Computed values for films with (0001) faces: mean nearest-neighbour distance and surface energy

Below are the mean nearest-neighbour distance and surface energy of 14 films with (0001) faces. None of these numbers comes from experiment. They were all calculated in GPAW 26.7.0 at the PBEsol level.

| crystal | crystal structure | film | mean nearest-neighbour distance (Å) | surface energy (J/m²) |
|---|---|---|---|---|
| TiZnO3(0001) | R-3 | 13.8 Å | 1.895 | 0.64 |
| SnO2(0001) | P3_221 | 8.3 Å | 1.950 | 0.53 |
| Sn3N4(0001) | P6_3/m | 8.6 Å | 2.007 | 1.73 |
| LuF3(0001) | P-3c1 | 10.3 Å | 2.242 | 0.50 |
| ZrCu2P2(0001) | P-3m1 | 12.2 Å | 2.324 | 0.80 |
| HfCu2P2(0001) | P-3m1 | 18.3 Å | 2.330 | 0.76 |
| ReW4(0001) | R-3m | 4.5 Å | 2.481 | 4.01 |
| Ru(0001) | hcp | 4.2 Å | 2.508 | 2.92 |
| Ga2Se3(0001) | R-3c | 8.8 Å | 2.555 | 0.00 |
| TaSi2(0001) | P6_422 | 4.4 Å | 2.558 | 2.41 |
| Ga3Pt2(0001) | P-3m1 | 15.7 Å | 2.559 | 1.27 |
| Ag(0001) | P6_3/mmc | 4.7 Å | 2.840 | 1.01 |
| Te(0001) | P3_221 | 7.9 Å | 2.946 | 0.74 |
| BaSn3(0001) | P6_3/mmc | 8.1 Å | 3.179 | 0.56 |

In this set, ReW4(0001) has the highest surface energy: 4.01 J/m². Ga2Se3(0001) lies at the other end, with 0.00 J/m². Look at the mean nearest-neighbour distance and surface energy columns side by side. No clear trend appears in this set.